Listed: 9 crystals that contain cobalt, with their maximum atomic spin moment and formation energy from WC calculations in Quantum ESPRESSO.

| crystal | structure | max. spin moment of an atom (μB) | formation energy (eV/atom) |
|---|---|---|---|
| CoNi2 | CdI2 type | 1.76 | -0.004 |
| AlCoNiIr | F-43m | 1.31 | -0.283 |
| AlCoAgIr | F-43m | 1.21 | 0.027 |
| AlCo2Cu | P-6m2 | 1.20 | 0.024 |
| ZrCo2Sn | Heusler | 1.08 | -0.395 |
| AlCoCuIr | F-43m | 0.96 | -0.239 |
| FeCoB2 | P2_1/m | 0.84 | -0.404 |
| Al3Co4Ge | Pmmm | 0.44 | -0.472 |
| Co3Tc | Cu3Au type | 0.39 | 0.113 |

CoNi2 has the largest maximum atomic spin moment in the table, 1.76 μB, and Co3Tc the smallest, 0.39 μB. Sorting by formation energy gives no clear order in the maximum atomic spin moment.